The following table contains the minimum direct gap, ionisation energy, surface energy and electron affinity of 10 films that contain sulfur. All values are calculated, using PBEsol in Quantum ESPRESSO.

\begin{tabular}{lrrrrrr}
\hline
crystal & crystal structure & film & minimum direct gap (eV) & ionisation energy (eV) & surface energy (J/m²) & electron affinity (eV) \\
\hline
Pb3SeS2(10-10) & P-3m1 & 3.7 Å & 0.730 & 4.36 & 0.5 & 3.63 \\
Ga4CdSb4S(11-20) & R3m & 8.6 Å & 1.082 & 4.78 & 0.5 & 3.95 \\
Zn5SeS4(11-20) & R3m & 7.7 Å & 2.437 & 6.02 & 0.5 & 3.59 \\
Bi2SO2(101) & I4/mmm & 7.3 Å & 1.987 & 4.93 & 0.4 & 2.95 \\
Zn2BeS3(11-20) & P3m1 & 3.7 Å & 3.389 & 6.38 & 0.4 & 2.99 \\
MgZn3Se2S2(11-20) & P3m1 & 9.8 Å & 2.238 & 5.85 & 0.4 & 3.61 \\
InTlS2(11-20) & R-3m & 7.7 Å & 0.958 & 5.51 & 0.4 & 4.56 \\
CdS2(001) & Pa-3 & 9.4 Å & 1.383 & 4.95 & 0.3 & 3.96 \\
CdHgS2(11-20) & P3m1 & 4.1 Å & 1.853 & 5.88 & 0.3 & 4.03 \\
Pb2TeS(11-20) & R-3m & 4.4 Å & 1.578 & 4.82 & 0.3 & 3.34 \\
\hline
\end{tabular}

On the whole, the ionisation energy is higher where the minimum direct gap is larger, though the tendency is not strict. Pb2TeS(11-20) and InTlS2(11-20) run against this tendency. Pb2TeS(11-20) has the larger minimum direct gap of the two (1.578 eV against 0.958 eV), yet its ionisation energy is lower (4.82 eV against 5.51 eV). Taking the 3 crystals that contain zinc as a group gives a mean ionisation energy of 6.08 eV, compared with 5.03 eV for the rest of the table. The highest ionisation energy in the table belongs to Zn2BeS3(11-20), at 6.38 eV. The lowest belongs to Pb3SeS2(10-10), at 4.36 eV.